The table below lists the Young's modulus, elastic constant C44, transverse speed of sound and density of states near the Fermi level of 8 crystals that contain tin, which I calculated with PBE in VASP.

```
crystal    structure  Young's modulus (GPa)  C44 (GPa)  transverse speed of sound (km/s)  DOS within 0.2 eV of the Fermi level (states/eV per atom)
AgSn3          P-6m2                     25        8.1                               1.1                                                        0.5
ZnSnPF        P4/mmm                     51       17.2                               2.0                                                        0.4
SiSn           P-3m1                     53       22.5                               2.1                                                        0.3
GeSn     zinc blende                     72       36.3                               2.3                                                        0.1
CuSnPF        P4/mmm                     88       20.8                               2.5                                                        0.2
SiSn            R-3m                     90       31.6                               2.9                                                        0.2
SnC        rock salt                    237      111.9                               3.5                                                        0.4
Si6SnC           R3m                    141       53.1                               4.2                                                        0.1
```

There was a general tendency for a higher Young's modulus to go with a higher transverse speed of sound. One exception was SnC: its Young's modulus was higher than that of Si6SnC (237 GPa against 141 GPa), yet its transverse speed of sound was lower (3.5 km/s against 4.2 km/s). SnC had the highest Young's modulus in the table (237 GPa), and AgSn3 had the lowest Young's modulus (25 GPa).